**Table: surface energy, net spin moment per atom, mean nearest-neighbour distance and density of states near the Fermi level of films that contain aluminium**

We look at 13 films that contain aluminium. Their surface energy, net spin moment per atom, mean nearest-neighbour distance and density of states near the Fermi level were calculated with PBEsol. The code was GPAW.

```json
[
  {"crystal": "MnAl(110)", "crystal structure": "P4/mmm", "film": "11.6 Å", "surface energy (J/m²)": 2.2, "net moment per atom (μB)": 1.194, "mean nearest-neighbour distance (Å)": 2.565, "DOS within 0.2 eV of the Fermi level (states/eV per atom)": 0.7},
  {"crystal": "MnAlAu2(110)", "crystal structure": "Heusler", "film": "4.4 Å", "surface energy (J/m²)": 1.2, "net moment per atom (μB)": 1.099, "mean nearest-neighbour distance (Å)": 2.695, "DOS within 0.2 eV of the Fermi level (states/eV per atom)": 0.5},
  {"crystal": "MnAl2Fe(110)", "crystal structure": "P4/mmm", "film": "8.1 Å", "surface energy (J/m²)": 2.2, "net moment per atom (μB)": 0.906, "mean nearest-neighbour distance (Å)": 2.493, "DOS within 0.2 eV of the Fermi level (states/eV per atom)": 0.9},
  {"crystal": "MnAlGe(100)", "crystal structure": "P4/nmm", "film": "7.7 Å", "surface energy (J/m²)": 1.7, "net moment per atom (μB)": 0.760, "mean nearest-neighbour distance (Å)": 2.478, "DOS within 0.2 eV of the Fermi level (states/eV per atom)": 0.7},
  {"crystal": "Al2Co(11-20)", "crystal structure": "P-3m1", "film": "5.5 Å", "surface energy (J/m²)": 1.8, "net moment per atom (μB)": 0.279, "mean nearest-neighbour distance (Å)": 2.369, "DOS within 0.2 eV of the Fermi level (states/eV per atom)": 0.9},
  {"crystal": "AlFeCoNi(110)", "crystal structure": "P4mm", "film": "8.1 Å", "surface energy (J/m²)": 2.0, "net moment per atom (μB)": 1.068, "mean nearest-neighbour distance (Å)": 2.389, "DOS within 0.2 eV of the Fermi level (states/eV per atom)": 0.6},
  {"crystal": "AlFe(110)", "crystal structure": "CsCl type", "film": "4.0 Å", "surface energy (J/m²)": 2.0, "net moment per atom (μB)": 1.023, "mean nearest-neighbour distance (Å)": 2.536, "DOS within 0.2 eV of the Fermi level (states/eV per atom)": 1.0},
  {"crystal": "AlCoRu(001)", "crystal structure": "Cmcm", "film": "10.6 Å", "surface energy (J/m²)": 2.1, "net moment per atom (μB)": 0.694, "mean nearest-neighbour distance (Å)": 2.424, "DOS within 0.2 eV of the Fermi level (states/eV per atom)": 1.1},
  {"crystal": "Mn2AlB2(100)", "crystal structure": "Cmmm", "film": "5.7 Å", "surface energy (J/m²)": 3.5, "net moment per atom (μB)": 0.509, "mean nearest-neighbour distance (Å)": 1.994, "DOS within 0.2 eV of the Fermi level (states/eV per atom)": 0.5},
  {"crystal": "Al2CoCu(110)", "crystal structure": "P4/mmm", "film": "6.1 Å", "surface energy (J/m²)": 1.8, "net moment per atom (μB)": 0.060, "mean nearest-neighbour distance (Å)": 2.456, "DOS within 0.2 eV of the Fermi level (states/eV per atom)": 0.6},
  {"crystal": "AlCoCu(110)", "crystal structure": "half-Heusler", "film": "9.7 Å", "surface energy (J/m²)": 1.5, "net moment per atom (μB)": 0.127, "mean nearest-neighbour distance (Å)": 2.336, "DOS within 0.2 eV of the Fermi level (states/eV per atom)": 0.8},
  {"crystal": "AlCo(11-20)", "crystal structure": "R-3m", "film": "5.4 Å", "surface energy (J/m²)": 2.1, "net moment per atom (μB)": 0.368, "mean nearest-neighbour distance (Å)": 2.394, "DOS within 0.2 eV of the Fermi level (states/eV per atom)": 1.0},
  {"crystal": "Mn2AlW(110)", "crystal structure": "Heusler", "film": "6.2 Å", "surface energy (J/m²)": 2.9, "net moment per atom (μB)": 0.634, "mean nearest-neighbour distance (Å)": 2.493, "DOS within 0.2 eV of the Fermi level (states/eV per atom)": 0.9}
]
```

MnAl(110) has the largest net spin moment per atom, at 1.194 μB. Al2CoCu(110) has the smallest, at 0.060 μB. Net spin moment per atom and mean nearest-neighbour distance tend to go together. Where the net spin moment per atom is larger, the mean nearest-neighbour distance is usually larger too. The tendency does not hold for AlFeCoNi(110) and Mn2AlW(110). The net spin moment per atom is 1.068 μB for AlFeCoNi(110) and 0.634 μB for Mn2AlW(110). The mean nearest-neighbour distance is 2.389 Å for AlFeCoNi(110) and 2.493 Å for Mn2AlW(110), so smaller for AlFeCoNi(110).